Using PET-OMAD-S in UPET 0.3.1, the shear modulus, mean nearest-neighbour distance and bulk modulus were calculated for 10 crystals that contain tantalum, and these values make up the table below.

```
crystal           shear modulus (GPa)  mean nearest-neighbour distance (Å)  bulk modulus (GPa)
TaW (CsCl type)                 59.06                               2.7791                 232
TaSi5C6 (P3m1)                  98.46                               1.9100                 209
Ta2AsP (Pc)                     99.68                               2.5367                 192
LiTaO3 (P6_322)                128.23                               2.0039                 184
ZrTiTa2W2 (Pmna)                62.72                               2.7397                 184
TaSi2 (P6_222)                 127.19                               2.5654                 179
ZrTa3Si4 (Pm)                   91.45                               2.5314                 174
ZrTaSiGe (Pmm2)                 54.48                               2.6582                 139
TaNbAl6 (C2/m)                  85.73                               2.7026                 119
Ta5Sb2As2 (C2/m)                69.66                               2.6757                 119
```

In most cases, the crystals with a higher shear modulus are the ones whose mean nearest-neighbour distance is smaller, so the two properties tend to change in opposite directions. One exception can be seen when comparing ZrTiTa2W2 with ZrTaSiGe. Although ZrTiTa2W2 has the higher shear modulus (62.72 GPa against 54.48 GPa), its mean nearest-neighbour distance of 2.7397 Å is larger than that of ZrTaSiGe, which is 2.6582 Å. At 2.7791 Å, the mean nearest-neighbour distance of TaW is the largest in the table, whereas TaSi5C6 has the smallest mean nearest-neighbour distance, with 1.9100 Å. LiTaO3 and TaSi2 have nearly the same shear modulus (128.23 GPa and 127.19 GPa), but their mean nearest-neighbour distance differs clearly, being 2.0039 Å for LiTaO3 and 2.5654 Å for TaSi2.